# Effective electron mass, effective hole mass and band gap calculated for crystals that contain tin

We calculated the effective electron mass, effective hole mass and band gap of 6 crystals that contain tin with r2SCAN, using VASP 6.6.1, and collect the results in the table below. The geometries underlying these results were relaxed with rVV10 in a preceding step. The mean atomic mass listed in the table is not a calculated quantity but follows directly from the chemical formula.

| crystal | electron mass (mₑ) | hole mass (mₑ) | band gap (eV) | mean atomic mass (u) |
|---|---|---|---|---|
| ScGeSnSbSe2S3 (P3m1) | 0.670 | 1.1 | 0.70 | 68 |
| CdSnO2 (P4mm) | 0.423 | 0.9 | 0.97 | 66 |
| MgGeSn2O4 (Pm) | 0.400 | 1.1 | 1.35 | 50 |
| Sn4TeSeS2 (Pm) | 0.381 | 0.5 | 0.73 | 93 |
| Ge2SnPbSe4 (Pm) | 0.372 | 0.4 | 0.96 | 98 |
| MgSn3O4 (Amm2) | 0.344 | 0.9 | 1.36 | 56 |

For the majority of entries, a crystal whose effective hole mass is larger than that of another has a lower mean atomic mass. This trend is not without exceptions. ScGeSnSbSe2S3 has a larger effective hole mass than MgSn3O4 (1.1 mₑ against 0.9 mₑ), yet its mean atomic mass is higher (68 u against 56 u). For the 3 crystals that contain selenium, we obtain a mean effective hole mass of 0.7 mₑ, while the rest average 1.0 mₑ.